# Transverse speed of sound, bulk modulus, maximum zone-centre phonon frequency without LO shift and elastic constant C44 of crystals that contain indium, calculated values

This entry collects the transverse speed of sound, bulk modulus, maximum zone-centre phonon frequency without LO shift and elastic constant C44 of 17 crystals that contain indium. The values are results of MACE-MPA-0 calculations performed with MACE.

| crystal | structure | transverse speed of sound (km/s) | bulk modulus (GPa) | max. phonon at Γ, no LO shift (cm⁻¹) | C44 (GPa) |
|---|---|---|---|---|---|
| Ga3In5Ir4 | P-43m | 1.0 | 99.8 | 182.25 | 6.38 |
| In4CdAs4Te | R3m | 1.8 | 48.3 | 211.80 | 14.53 |
| Ga2In3Sb5 | R3m | 1.9 | 43.9 | 193.62 | 17.27 |
| AlIn4Sb2As3 | R3m | 2.0 | 48.3 | 299.63 | 17.27 |
| In2AsP | R-3m | 2.2 | 70.4 | 187.34 | 37.04 |
| In2Ni3Pd | P-6m2 | 2.2 | 99.1 | 243.35 | 30.58 |
| InNi2CuSb | P3m1 | 2.3 | 103.8 | 229.20 | 40.52 |
| In2CuO4 | spinel | 2.5 | 110.4 | 476.38 | 50.63 |
| Mg2InCuS4 | I-42m | 2.6 | 59.0 | 330.82 | 31.26 |
| InNi6Sn | P4/mmm | 2.8 | 160.5 | 236.02 | 98.27 |
| ScInO3 | R-3c | 3.0 | 136.9 | 605.12 | 59.89 |
| Ti4In2CO | P-3m1 | 3.2 | 137.3 | 520.31 | 64.61 |
| Sc2AlInN4 | P-4m2 | 3.3 | 137.6 | 657.94 | 56.69 |
| YSc2In2N5 | R-3m | 3.9 | 158.5 | 529.88 | 82.29 |
| Sc3InN | Pm-3m | 4.0 | 100.7 | 378.40 | 97.48 |
| InB3N4 | P-43m | 4.4 | 229.5 | 1005.08 | 95.55 |
| Ti3InN4 | Pm-3m | 4.5 | 250.5 | 571.46 | 113.17 |

The bulk modulus ranges from 43.9 GPa for Ga2In3Sb5 to 250.5 GPa for Ti3InN4. Taken as a whole, the table shows a higher bulk modulus for crystals whose elastic constant C44 is higher. The tendency does not hold for Sc3InN and Sc2AlInN4. With an elastic constant C44 of 97.48 GPa, Sc3InN lies above Sc2AlInN4 at 56.69 GPa, yet the bulk modulus of Sc3InN is lower, with 100.7 GPa against 137.6 GPa. The same irregularity appears in the comparison of Mg2InCuS4 with Ga3In5Ir4. Here the elastic constant C44 of Mg2InCuS4 (31.26 GPa) is higher than that of Ga3In5Ir4 (6.38 GPa), and yet the bulk modulus of Mg2InCuS4 is lower, 59.0 GPa against 99.8 GPa. Taking separately the 5 crystals that contain nitrogen, one obtains a mean bulk modulus of 175.4 GPa. The remaining crystals give 93.1 GPa.